# Computed volume per atom and density for a set of crystals of space group Cmmm

Below we give the volume per atom and density for 14 crystals of space group Cmmm, as calculated with PBE in VASP 6.6.1. We derive the mean atomic mass from each formula, independently of the calculations.

| crystal | volume per atom (Å³) | mean atomic mass (u) | density (g/cm³) |
|---|---|---|---|
| ZrTi3C4 | 10.9 | 35.36 | 5.37 |
| Be3S5 | 20.4 | 23.42 | 1.91 |
| TiPbO4 | 12.8 | 53.18 | 6.87 |
| AlIn2N3 | 23.4 | 49.77 | 3.54 |
| MgCd4S3 | 39.4 | 71.27 | 3.01 |
| Ba2CdB2 | 42.8 | 81.74 | 3.17 |
| CdCoCl4 | 23.3 | 52.19 | 3.73 |
| Ti3PdSi | 16.2 | 55.62 | 5.70 |
| SnS | 23.2 | 75.38 | 5.39 |
| NdMo | 22.9 | 120.09 | 8.72 |
| K | 100.5 | 39.10 | 0.65 |
| SrSc3Zn | 32.0 | 57.57 | 2.98 |
| PtB | 13.3 | 102.95 | 12.84 |
| BaAl2B4 | 15.1 | 33.50 | 3.68 |

The highest density belongs to PtB (12.84 g/cm³) and the lowest density to K (0.65 g/cm³). A larger volume per atom mostly goes with a lower density in this set.

Compared with Be3S5, AlIn2N3 has a larger volume per atom (23.4 Å³ against 20.4 Å³), yet a higher density (3.54 g/cm³ against 1.91 g/cm³), contrary to the trend. The mean atomic mass of AlIn2N3 is 49.77 u, compared with 23.42 u for Be3S5. This heavier average mass outweighs the larger volume per atom of AlIn2N3 and makes it denser than Be3S5, as density equals mean atomic mass over volume per atom. The density separates CdCoCl4 (3.73 g/cm³) from NdMo (8.72 g/cm³), even though their volume per atom nearly matches (23.3 Å³ and 22.9 Å³).